**Calculated elastic constant C13, elastic constant C11 and Poisson's ratio of crystals that contain oxygen**

The elastic constant C13, elastic constant C11 and Poisson's ratio given here for 17 crystals that contain oxygen were calculated, with MACE-MPA-0 as the method and MACE as the code.

```
crystal         structure  C13 (GPa)  C11 (GPa)  Poisson's ratio
Cd4SiGeO8             I-4       71.4     107.71            0.414
Sr3TiO5            I4/mcm       53.9     115.12            0.281
Pt2SeO             P4/mmm      111.6     160.22            0.453
LaScAl2O6           P-3m1      134.7     192.17            0.319
Ca2LaRuO6             R-3       73.2     210.26            0.316
Ni2PtTeO6              R3      114.3     230.69            0.352
ScSbO4           I4_1/amd      106.9     231.67            0.349
La2AlBiO6             R-3       69.8     233.74            0.370
Lu2ScAlO6           P-6m2      119.4     251.51            0.298
NaLiIr2O6              R3      128.8     254.14            0.334
Al4Bi3AsO12           R3m       23.3     261.37            0.353
Mg2Zn2GeSn3O12         R3       83.5     281.37            0.321
Lu2O3               P-3m1      107.5     283.39            0.350
Ti3AlO6                R3      162.6     301.31            0.370
ScAsO4             I4_1/a       99.9     303.80            0.334
LuTiSO2            P4/mmm       47.0     338.17            0.352
WMoO6              P4/mmm       40.7     518.78            0.266
```

Pt2SeO has the highest Poisson's ratio in the table, 0.453, and WMoO6 the lowest, 0.266. In this table, the elastic constant C11 and the Poisson's ratio show no clear relation.